We ran HSE06@PBE calculations in GPAW for 12 films that contain gallium. The table shows the resulting electron affinity, ionisation energy and minimum direct gap. The crystal structures were relaxed beforehand with PBEsol.

| crystal | crystal structure | film | electron affinity (eV) | ionisation energy (eV) | minimum direct gap (eV) |
|---|---|---|---|---|---|
| AlGa2Sb3(110) | C222_1 | 5.8 Å | 3.945 | 4.586 | 0.9 |
| Ga4SbAsP2(010) | Cm | 6.0 Å | 4.681 | 5.402 | 1.0 |
| BaGa2As2(010) | P2_1/c | 4.9 Å | 2.728 | 3.699 | 1.0 |
| AlGaIn2As4(010) | Cm | 6.2 Å | 4.497 | 5.386 | 1.2 |
| Al4GaP5(100) | I-4 | 13.0 Å | 4.509 | 5.958 | 1.7 |
| GaAlP2(110) | Pmc2_1 | 10.0 Å | 3.611 | 5.927 | 2.4 |
| Al2GaInP4(010) | Cm | 7.9 Å | 3.915 | 5.993 | 2.4 |
| Y2AlGaN4(010) | Cm | 8.7 Å | 1.875 | 4.301 | 2.5 |
| Al2GaIn2P5(010) | Cm | 4.0 Å | 3.419 | 6.133 | 2.9 |
| Ga2S3(010) | Cc | 9.6 Å | 3.929 | 6.897 | 3.0 |
| LiGaSeS(100) | Pmn2_1 | 9.7 Å | 3.471 | 6.420 | 3.1 |
| Al2GaN3(100) | Cmc2_1 | 9.4 Å | 2.842 | 6.783 | 3.9 |

On the whole, the ionisation energy is higher in crystals whose minimum direct gap is larger. Compare Y2AlGaN4(010) (minimum direct gap 2.5 eV, ionisation energy 4.301 eV) with Ga4SbAsP2(010) (minimum direct gap 1.0 eV, ionisation energy 5.402 eV). Here the crystal with the larger minimum direct gap has the lower ionisation energy. The 3 crystals that contain arsenic have a mean ionisation energy of 4.829 eV. The others average 5.889 eV.